Computed values of elastic constant C11 and minimum optical phonon frequency for crystals that contain lead

The following values of elastic constant C11 and minimum optical phonon frequency were computed for 12 crystals that contain lead. All calculations were performed with MACE-MPA-0 in MACE.

```
crystal              C11 (GPa)  min. optical phonon at Γ (cm⁻¹)
YPbPSe (P4/mmm)            105                            45.14
Cd2PbS3 (P-3m1)             93                            35.19
Ba3Hf2PbO9 (P4/mmm)        257                            57.64
BaSrSnPbO6 (P3m1)           43                          −132.46
CuPbS2 (P4/mmm)             98                          −137.36
HfRu2PbO6 (P4/mmm)         292                          −222.10
Ti2SnPb3O9 (P4mm)          168                            25.99
Li9Pb4 (P6_3/mmc)           41                            14.10
Zn4PbS5 (I-4m2)             93                            20.39
ZnPb2S3 (I4/mmm)            55                          −135.81
Li4PbN2 (I4_1/amd)         117                           −81.66
MgPbS2 (P3m1)               53                            38.64
```

If the crystals are sorted by minimum optical phonon frequency, the values of elastic constant C11 show no recognisable trend. The highest minimum optical phonon frequency in the table is found for Ba3Hf2PbO9, at 57.64 cm⁻¹, and the lowest minimum optical phonon frequency for HfRu2PbO6, at −222.10 cm⁻¹.

A sign convention is used for the phonon frequencies in the table: an imaginary frequency is given as a negative number. A structure with such a frequency is not stable in the form shown.